## Crystals of two elements: calculated volume per atom and formation energy

For 10 crystals of two elements, the volume per atom and formation energy were calculated in CP2K 2026.2 at the PBE level and are listed below.

```json
[
  {"crystal": "ZrAl2", "structure": "P6/mmm", "volume per atom (Å³)": 18.2, "formation energy (eV/atom)": -0.46},
  {"crystal": "WSb2", "structure": "Fdd2", "volume per atom (Å³)": 24.1, "formation energy (eV/atom)": 0.44},
  {"crystal": "MgSc", "structure": "CsCl type", "volume per atom (Å³)": 23.6, "formation energy (eV/atom)": -0.03},
  {"crystal": "Lu2O3", "structure": "P-3m1", "volume per atom (Å³)": 13.0, "formation energy (eV/atom)": -3.46},
  {"crystal": "WO3", "structure": "P4/ncc", "volume per atom (Å³)": 13.9, "formation energy (eV/atom)": -2.24},
  {"crystal": "Si3Ge", "structure": "R3m", "volume per atom (Å³)": 21.2, "formation energy (eV/atom)": 0.02},
  {"crystal": "RuW7", "structure": "P-4m2", "volume per atom (Å³)": 16.0, "formation energy (eV/atom)": 0.15},
  {"crystal": "Al3Ni2", "structure": "P-3m1", "volume per atom (Å³)": 13.9, "formation energy (eV/atom)": -0.60},
  {"crystal": "Ta3Te4", "structure": "P6_3/m", "volume per atom (Å³)": 26.5, "formation energy (eV/atom)": -0.34},
  {"crystal": "NbB", "structure": "Cmcm", "volume per atom (Å³)": 11.6, "formation energy (eV/atom)": -0.82}
]
```

As a general tendency, a higher formation energy goes with a larger volume per atom in this table. Compare RuW7 with Ta3Te4. The formation energy of RuW7 is higher (0.15 eV/atom against -0.34 eV/atom), yet its volume per atom (16.0 Å³) is smaller than that of Ta3Te4 (26.5 Å³). At the top of the volume per atom range sits Ta3Te4 with 26.5 Å³. At the bottom is NbB with 11.6 Å³.